For 8 crystals that contain nickel, maximum atomic spin moments were calculated with r2SCAN, using VASP. Before these calculations, each structure was relaxed with PBE+U. Mean atomic mass is fixed by the formula, so it is not a result of these calculations.

| crystal | structure | mean atomic mass (u) | max. spin moment of an atom (μB) |
|---|---|---|---|
| SrMn2NiO6 | C2/m | 35.22 | 3.28 |
| Fe2Ni3GeO8 | P6_3mc | 34.89 | 3.95 |
| Cs4Fe3NiF12 | Im-3m | 49.29 | 3.71 |
| KZrNiF7 | Cmcm | 32.20 | 1.79 |
| GaFeNiO4 | Imma | 35.47 | 3.99 |
| Ni3Hg3B4O12 | R3 | 46.05 | 1.70 |
| Sr2MnNiO5 | Ima2 | 40.99 | 3.43 |
| NbNi2AsO7 | Cm | 36.11 | 1.70 |

Between the maximum atomic spin moment and the mean atomic mass of these crystals no clear connection appears. 3 crystals here contain iron. Their maximum atomic spin moment averages 3.88 μB, against 2.38 μB for the others.